Computed volume per atom and density of states near the Fermi level across crystals of space group Pmm2 that contain germanium

For 13 crystals of space group Pmm2 that contain germanium, the volume per atom and density of states near the Fermi level were calculated with PBEsol using SIESTA, and the table gives the results.

<table>
<tr><th>crystal</th><th>volume per atom (Å³)</th><th>DOS within 0.2 eV of the Fermi level (states/eV per atom)</th></tr>
<tr><td>Si2GeC</td><td>15.618</td><td>0.159</td></tr>
<tr><td>Ge3SnPb4</td><td>33.695</td><td>0.218</td></tr>
<tr><td>NaLaAl2Ge2</td><td>23.188</td><td>0.350</td></tr>
<tr><td>BaLaAl2Ge2</td><td>25.055</td><td>0.382</td></tr>
<tr><td>KLaAl2Ge2</td><td>24.642</td><td>0.410</td></tr>
<tr><td>RbLaAl2Ge2</td><td>25.639</td><td>0.465</td></tr>
<tr><td>Zr3TaSi3Ge</td><td>17.405</td><td>0.487</td></tr>
<tr><td>TaGeSnC</td><td>19.463</td><td>0.507</td></tr>
<tr><td>LaPt2SiGe</td><td>18.605</td><td>0.526</td></tr>
<tr><td>Ti3MoSi3Ge</td><td>14.562</td><td>0.580</td></tr>
<tr><td>CsLaAl2Ge2</td><td>26.855</td><td>0.598</td></tr>
<tr><td>Sr2Cu2SiGe</td><td>22.398</td><td>0.621</td></tr>
<tr><td>VGeSnC</td><td>18.639</td><td>0.634</td></tr>
</table>

Sorting by the volume per atom leaves the density of states near the Fermi level without a clear pattern. Replacing one element by the next heavier one in its group raises the density of states near the Fermi level each time: NaLaAl2Ge2 0.350 states/eV per atom, KLaAl2Ge2 0.410 states/eV per atom, RbLaAl2Ge2 0.465 states/eV per atom, CsLaAl2Ge2 0.598 states/eV per atom.